Sheets that contain aluminium: band gap and energy above the bulk

The table below lists the band gap and energy above the bulk of 9 sheets that contain aluminium, all calculated with PBE+D3(BJ) in VASP 6.6.1.

<table>
<tr><th>crystal</th><th>form</th><th>band gap (eV)</th><th>energy above the bulk (J/m²)</th></tr>
<tr><td>AlInS3</td><td>3 layers</td><td>0.99</td><td>0.3</td></tr>
<tr><td>Al2SbAs</td><td>3 layers</td><td>0.00</td><td>0.5</td></tr>
<tr><td>Al2SeS</td><td>single layer</td><td>2.07</td><td>0.3</td></tr>
<tr><td>AlAgCl4</td><td>single layer</td><td>3.19</td><td>0.2</td></tr>
<tr><td>AlSb</td><td>2 layers</td><td>0.00</td><td>0.7</td></tr>
<tr><td>AlAuSe2</td><td>single layer</td><td>0.72</td><td>0.4</td></tr>
<tr><td>NbAlTe4</td><td>2 layers</td><td>0.00</td><td>0.5</td></tr>
<tr><td>AlOF</td><td>2 layers</td><td>5.62</td><td>0.3</td></tr>
<tr><td>AlCuAsI</td><td>4 layers</td><td>0.00</td><td>0.6</td></tr>
</table>

Broadly speaking, where the energy above the bulk is higher, the band gap is smaller. Compare AlOF with AlAgCl4. Although AlOF has the higher energy above the bulk of the two (0.3 J/m² and 0.2 J/m²), its band gap of 5.62 eV is larger than the 3.19 eV of AlAgCl4. Of the crystals in the table, AlSb has the highest energy above the bulk, at 0.7 J/m², and AlAgCl4 has the lowest, at 0.2 J/m².